Films with (10-10) faces and their surface energy and work function

What follows is a table of 12 films with (10-10) faces with their surface energy and work function. None of the values is measured. All were calculated at the PBE level using CP2K.

```
crystal,crystal structure,film,surface energy (J/m²),work function (eV)
LaY(10-10),R-3m,6.4 Å,0.902,2.966
Sc(10-10),hcp,17.2 Å,1.212,3.532
Hf2NbN3(10-10),P-3m1,8.3 Å,2.517,4.120
NaNbS2(10-10),P6_3/mmc,14.8 Å,1.213,4.194
TaN(10-10),P-62m,7.5 Å,2.768,4.380
WC(10-10),wurtzite,10.8 Å,1.713,4.454
MoN(10-10),P6_3/mmc,5.0 Å,1.896,4.497
Ni2Ge(10-10),P6_3/mmc,7.0 Å,1.525,4.510
Al6Cu2Ru(10-10),P-3m1,14.1 Å,1.498,4.511
PtTe2(10-10),CdI2 type,7.0 Å,0.442,4.644
Pt2Ge(10-10),P-62m,17.8 Å,1.317,4.922
Au(10-10),hcp,10.1 Å,0.720,5.322
```

The work function spans from 2.966 eV for LaY(10-10) up to 5.322 eV for Au(10-10). Knowing the surface energy of a crystal in this table tells us little about its work function.